## Results for crystals of three elements: densities of states near the Fermi level

We calculated the densities of states near the Fermi level of 8 crystals of three elements. The calculations used LDA and were run in SIESTA. These calculations start from structures relaxed with a different method, r2SCAN. The mean atomic mass comes from the formula, not from the calculations.

```
crystal,DOS within 0.2 eV of the Fermi level (states/eV per atom),mean atomic mass (u)
NbVN2 (Pmm2),0.14,43
TaNbN2 (Pmm2),0.07,75
Ta2VN3 (Amm2),0.11,76
TiTaN (P31m),0.44,81
TaNbGa6 (P4/mmm),0.16,87
TaNbN (P31m),0.37,96
TiPtGe2 (Pmc2_1),0.57,97
Au3Pd3Sn2 (Pmm2),0.40,143
```

Crystals with a higher mean atomic mass mostly have a higher density of states near the Fermi level as well. TaNbN and TiTaN go against this. TaNbN has a higher mean atomic mass (96 u against 81 u), yet its density of states near the Fermi level is lower (0.37 states/eV per atom against 0.44 states/eV per atom). At the top of the range in density of states near the Fermi level is TiPtGe2, with 0.57 states/eV per atom. At the bottom is TaNbN2, with 0.07 states/eV per atom.